For this exercise, 13 crystals of three elements were calculated with MACE-MPA-0 in MACE, and the table gives their mean nearest-neighbour distance and density. The mean atomic mass is not a result of the calculations. It follows directly from the chemical formula.

| crystal | mean atomic mass (u) | mean nearest-neighbour distance (Å) | density (g/cm³) |
|---|---|---|---|
| Y4P2Te3 (P-6m2) | 89 | 2.9832 | 4.792 |
| ScInCu2 (Heusler) | 72 | 2.7878 | 7.140 |
| Hf4Co7Ge6 (Im-3m) | 92 | 2.5103 | 10.783 |
| CoMoSi2 (P4/mmm) | 53 | 2.4730 | 7.211 |
| Ru2SiO (P-6m2) | 62 | 2.3150 | 8.415 |
| Ti3InN (Pm-3m) | 54 | 2.2797 | 6.060 |
| Sr2RuO4 (I4/mmm) | 49 | 2.1379 | 5.743 |
| HfPbO3 (Amm2) | 87 | 2.1208 | 9.851 |
| B3SbAs2 (P3m1) | 51 | 2.0969 | 5.474 |
| YTiO3 (R-3c) | 37 | 2.0689 | 5.213 |
| Fe5NiO8 (R-3m) | 33 | 1.9899 | 4.922 |
| Al7InN8 (P4/mmm) | 26 | 1.9866 | 4.746 |
| AlH3O3 (P2_12_12_1) | 11 | 1.1276 | 2.665 |

Of the crystals in the table, Y4P2Te3 has the largest mean nearest-neighbour distance, 2.9832 Å, and AlH3O3 the smallest, 1.1276 Å. Crystals with a higher mean atomic mass mostly have a larger mean nearest-neighbour distance as well. A case that runs against it is HfPbO3, whose mean atomic mass of 87 u exceeds the 53 u of CoMoSi2, while its mean nearest-neighbour distance of 2.1208 Å is smaller than the value for CoMoSi2, 2.4730 Å.